# Calculated work function, density of states near the Fermi level and surface energy for films with (010) faces

Listed below are 12 films with (010) faces together with their work function, density of states near the Fermi level and surface energy, each obtained from a PBEsol calculation in VASP 6.6.1.

```
crystal	crystal structure	film	work function (eV)	DOS within 0.2 eV of the Fermi level (states/eV per atom)	surface energy (J/m²)
Ti2CN(010)	Pmmn	8.5 Å	3.550	0.212	1.6
Hf2NiCu(010)	Amm2	9.7 Å	3.751	0.970	2.1
TiNbGe2(010)	Cmmm	4.7 Å	3.841	0.701	1.1
TaNb2N3(010)	Amm2	4.4 Å	3.999	0.927	3.3
MgIn2Sb(010)	Cm	10.3 Å	4.172	0.415	0.5
Hf2SiSn(010)	P2_1/m	3.9 Å	4.334	0.884	1.7
Cu3AuSn4(010)	C2/m	10.5 Å	4.398	0.353	0.9
Mn2CoNiP2(010)	P2_1/m	6.8 Å	4.658	0.732	2.3
CoCu5Pt(010)	Cm	3.9 Å	4.712	0.765	2.0
MnCoSi(010)	Pnma	5.4 Å	4.736	0.756	2.7
NbW4(010)	Fmmm	6.7 Å	4.883	0.885	3.5
NiPt5SiGe3(010)	Amm2	6.9 Å	4.935	0.462	1.4
```

There is a general tendency for the surface energy to be higher where the density of states near the Fermi level is higher, although the pattern is not strict. One departure from the trend involves Hf2SiSn(010) and Mn2CoNiP2(010). The density of states near the Fermi level is 0.884 states/eV per atom for Hf2SiSn(010) and 0.732 states/eV per atom for Mn2CoNiP2(010), whereas the surface energy is 1.7 J/m² and 2.3 J/m² respectively, so the surface energy of Hf2SiSn(010) is lower despite its higher density of states near the Fermi level. The density of states near the Fermi level ranges from 0.212 states/eV per atom for Ti2CN(010) up to 0.970 states/eV per atom for Hf2NiCu(010).